Work function and density of states near the Fermi level of films with (010) faces

The numbers below are calculated, not measured. They give work function and density of states near the Fermi level for 9 films with (010) faces, from LDA runs in VASP. All crystal structures come from an earlier relaxation with PBEsol.

| crystal | crystal structure | film | work function (eV) | DOS within 0.2 eV of the Fermi level (states/eV per atom) |
|---|---|---|---|---|
| CuPtSn2(010) | Pnnm | 14.1 Å | 4.61 | 0.50 |
| TaNbAsP(010) | Imm2 | 10.2 Å | 4.86 | 0.57 |
| Al3CoRhRu(010) | Amm2 | 4.1 Å | 5.03 | 1.13 |
| PtGe2(010) | Pnnm | 12.4 Å | 4.82 | 0.44 |
| Ti3CN2(010) | Immm | 8.5 Å | 3.54 | 0.31 |
| VW(010) | Cmmm | 6.6 Å | 5.08 | 1.14 |
| Ta2GeTe(010) | Imm2 | 7.2 Å | 4.57 | 0.55 |
| WP2(010) | Cmc2_1 | 5.6 Å | 5.23 | 0.83 |
| NiCu2(010) | – | 11 Å, Cu at the surface | 5.12 | 0.75 |

- VW(010) has the highest density of states near the Fermi level, at 1.14 states/eV per atom. Ti3CN2(010) has the lowest, at 0.31 states/eV per atom.
- There is a rough trend. A larger work function mostly comes with a higher density of states near the Fermi level.
- It doesn't hold for every pair. PtGe2(010) has a work function of 4.82 eV and Ta2GeTe(010) one of 4.57 eV. Still, the density of states near the Fermi level of PtGe2(010) (0.44 states/eV per atom) is lower than that of Ta2GeTe(010) (0.55 states/eV per atom).
- The work function is almost equal for VW(010) (5.08 eV) and NiCu2(010) (5.12 eV). The density of states near the Fermi level is not. It is 1.14 states/eV per atom for VW(010) and 0.75 states/eV per atom for NiCu2(010).